### Computed values of defect formation energy, maximum shift of a host atom and outward shift of the neighbours for point defects in crystals that contain molybdenum

Every value in the table below is a calculated one: MACE 0.3.16 was used with MACE-MPA-0+D3(BJ) to obtain the defect formation energy, maximum shift of a host atom and outward shift of the neighbours of 14 point defects in crystals that contain molybdenum.

<table>
<tr><th>crystal</th><th>crystal structure</th><th>defect</th><th>defect formation energy (eV)</th><th>max. shift of a host atom (Å)</th><th>mean outward shift of neighbours (Å)</th></tr>
<tr><td>WMoS4</td><td>P-3m1</td><td>W-on-Mo antisite, cell of 48 atoms</td><td>0.105</td><td>0.03</td><td>0.0</td></tr>
<tr><td>Mo4TeSe4S3</td><td>P3m1</td><td>S vacancy (site 1 of 3), cell of 47 atoms</td><td>3.349</td><td>0.04</td><td>0.0</td></tr>
<tr><td>Mo4Te2Se3S3</td><td>Pm</td><td>Te vacancy (site 1 of 2), cell of 23 atoms</td><td>1.727</td><td>0.05</td><td>0.0</td></tr>
<tr><td>WMoSe2S2</td><td>P-6m2</td><td>Se vacancy, −1.5% biaxial strain in the (0001) plane, cell of 23 atoms</td><td>2.417</td><td>0.06</td><td>-0.1</td></tr>
<tr><td>Mo4Te2Se5S</td><td>Pm</td><td>S-on-Te antisite (site 1 of 2), cell of 24 atoms</td><td>-1.155</td><td>0.07</td><td>-0.1</td></tr>
<tr><td>W2MoSe2S4</td><td>P3m1</td><td>Mo-on-W antisite (site 1 of 2), cell of 36 atoms</td><td>-0.191</td><td>0.08</td><td>0.0</td></tr>
<tr><td>Mo2TeSeS2</td><td>P3m1</td><td>Se vacancy, cell of 23 atoms</td><td>2.827</td><td>0.08</td><td>0.0</td></tr>
<tr><td>WMo3S8</td><td>Pmm2</td><td>S vacancy (site 1 of 4), cell of 23 atoms</td><td>3.185</td><td>0.08</td><td>0.0</td></tr>
<tr><td>MoS2</td><td>P6_3/mmc</td><td>S vacancy, cell of 23 atoms</td><td>1.571</td><td>0.10</td><td>0.0</td></tr>
<tr><td>W2Mo2TeSe7</td><td>P3m1</td><td>W vacancy (site 2 of 2), cell of 35 atoms</td><td>3.034</td><td>0.19</td><td>-0.1</td></tr>
<tr><td>Mo2Se3S</td><td>P3m1</td><td>Se-on-Mo antisite (next to 3 S and 3 Se), cell of 24 atoms</td><td>4.284</td><td>0.20</td><td>0.1</td></tr>
<tr><td>Mo4Se7S</td><td>P3m1</td><td>Se-on-Mo antisite (site 1 of 4), cell of 36 atoms</td><td>4.175</td><td>0.22</td><td>0.1</td></tr>
<tr><td>WMoSe4</td><td>P-3m1</td><td>Se-on-Mo antisite, cell of 36 atoms</td><td>4.118</td><td>0.22</td><td>0.1</td></tr>
<tr><td>WMoSeS3</td><td>P3m1</td><td>Se-on-Mo antisite (next to 6 S), cell of 36 atoms</td><td>5.119</td><td>0.22</td><td>0.1</td></tr>
</table>

Of all the crystals in the table, the Se-on-Mo antisite in WMoSeS3 has the highest defect formation energy, at 5.119 eV, and the S-on-Te antisite in Mo4Te2Se5S the lowest defect formation energy, at -1.155 eV. As a rule, though not without exceptions, the crystals whose outward shift of the neighbours is larger also have a higher defect formation energy. One exception is worth pointing out: the W-on-Mo antisite in WMoS4 has a larger outward shift of the neighbours than the W vacancy in W2Mo2TeSe7 (0.0 Å against -0.1 Å), but its defect formation energy is lower, 0.105 eV compared with 3.034 eV.